Values of Young's modulus and density were computed with MACE-MPA-0 in MACE for 9 crystals of four elements. They are listed below.

```
crystal       structure  Young's modulus (GPa)  density (g/cm³)
Co5Ni2Si2Ge2       P3m1                    161            7.823
Ti4ZnPbC2         P-6m2                    188            6.853
YScGa2O6         P2_1/c                    157            5.040
Zn2CdHg3Te6          Cm                     39            6.481
Co3Pd2PtSi3        Amm2                    189            9.787
Al8CoCu2Pt         C222                    124            5.527
CaNbVO6             P-1                    116            3.803
NaLi3Nb4N8         R-3m                    208            4.908
FeRuBi2O6            R3                    106            8.573
```

No clear relation between the Young's modulus and the density can be seen in this table. The 3 crystals that contain cobalt have a mean density of 7.712 g/cm³. For the others, the mean is 5.943 g/cm³. Of all crystals in the table, Co3Pd2PtSi3 has the highest density, at 9.787 g/cm³. CaNbVO6 has the lowest, at 3.803 g/cm³.